Using Quantum ESPRESSO with PBEsol, the density, density of states near the Fermi level and volume per atom were calculated for 10 crystals that contain antimony, and the results are collected below.

```json
[
  {"crystal": "MnCoSb (half-Heusler)", "density (g/cm³)": 8.33, "DOS within 0.2 eV of the Fermi level (states/eV per atom)": 0.535, "volume per atom (Å³)": 15.7},
  {"crystal": "LiMn2NiSb2 (R3m)", "density (g/cm³)": 6.70, "DOS within 0.2 eV of the Fermi level (states/eV per atom)": 0.458, "volume per atom (Å³)": 17.3},
  {"crystal": "CoSb2 (Pnnm)", "density (g/cm³)": 8.53, "DOS within 0.2 eV of the Fermi level (states/eV per atom)": 0.311, "volume per atom (Å³)": 19.6},
  {"crystal": "Y3Ga2Ir2Sb2 (C2/m)", "density (g/cm³)": 9.36, "DOS within 0.2 eV of the Fermi level (states/eV per atom)": 0.465, "volume per atom (Å³)": 20.4},
  {"crystal": "In2SbN (Cm)", "density (g/cm³)": 6.55, "DOS within 0.2 eV of the Fermi level (states/eV per atom)": 0.192, "volume per atom (Å³)": 23.2},
  {"crystal": "Ga2SbP (P3m1)", "density (g/cm³)": 5.02, "DOS within 0.2 eV of the Fermi level (states/eV per atom)": 0.054, "volume per atom (Å³)": 24.2},
  {"crystal": "Zn2SbBr (P3m1)", "density (g/cm³)": 4.93, "DOS within 0.2 eV of the Fermi level (states/eV per atom)": 0.163, "volume per atom (Å³)": 28.0},
  {"crystal": "YSb (rock salt)", "density (g/cm³)": 6.12, "DOS within 0.2 eV of the Fermi level (states/eV per atom)": 0.148, "volume per atom (Å³)": 28.6},
  {"crystal": "GaInBiSb (R3m)", "density (g/cm³)": 6.45, "DOS within 0.2 eV of the Fermi level (states/eV per atom)": 0.105, "volume per atom (Å³)": 33.2},
  {"crystal": "Rb2SbBr6 (Fm-3m)", "density (g/cm³)": 4.28, "DOS within 0.2 eV of the Fermi level (states/eV per atom)": 0.320, "volume per atom (Å³)": 33.3}
]
```

Volume per atom and density broadly run against each other in this set, with a larger volume per atom usually matched by a lower density. The tendency does not hold for Y3Ga2Ir2Sb2 and MnCoSb. Although Y3Ga2Ir2Sb2 has a larger volume per atom (20.4 Å³, against 15.7 Å³ for MnCoSb), its density of 9.36 g/cm³ is higher than the 8.33 g/cm³ of MnCoSb. In comparison with MnCoSb, the crystal Y3Ga2Ir2Sb2 has more volume per atom yet a higher density. The reason is the mean atomic mass: 114.9 u for Y3Ga2Ir2Sb2 and 78.5 u for MnCoSb. Although their volume per atom is almost equal, at 33.2 Å³ for GaInBiSb and 33.3 Å³ for Rb2SbBr6, the two differ markedly in density: 6.45 g/cm³ against 4.28 g/cm³.